# Lattice parameter c and maximum zone-centre phonon frequency without LO shift of crystals of space group P2/c

UPET calculations with PET-OMAD-S provided the lattice parameter c and maximum zone-centre phonon frequency without LO shift of the 8 crystals of space group P2/c in the table.

```
crystal   c (Å)  max. phonon at Γ, no LO shift (cm⁻¹)
MgWO4     4.929                                   896
TaInO4    5.165                                   796
YTaO4     5.280                                   799
MgWS4     5.986                                   440
Mg2ZnSn2  6.366                                   220
YTaS4     6.426                                   428
YTaSe4    6.735                                   266
Mg2ZnSi2  7.192                                   389
```

Of the crystals listed, MgWO4 has the highest maximum zone-centre phonon frequency without LO shift (896 cm⁻¹) and Mg2ZnSn2 the lowest (220 cm⁻¹). In general, the maximum zone-centre phonon frequency without LO shift is lower where the lattice parameter c is larger.

Contrary to this tendency, the maximum zone-centre phonon frequency without LO shift of Mg2ZnSi2 (389 cm⁻¹) is higher than that of Mg2ZnSn2 (220 cm⁻¹), even though the lattice parameter c of Mg2ZnSi2 (7.192 Å) is larger than that of Mg2ZnSn2 (6.366 Å). Moving one element down its group gives the series YTaO4 799 cm⁻¹, YTaS4 428 cm⁻¹, YTaSe4 266 cm⁻¹, along which the maximum zone-centre phonon frequency without LO shift falls throughout.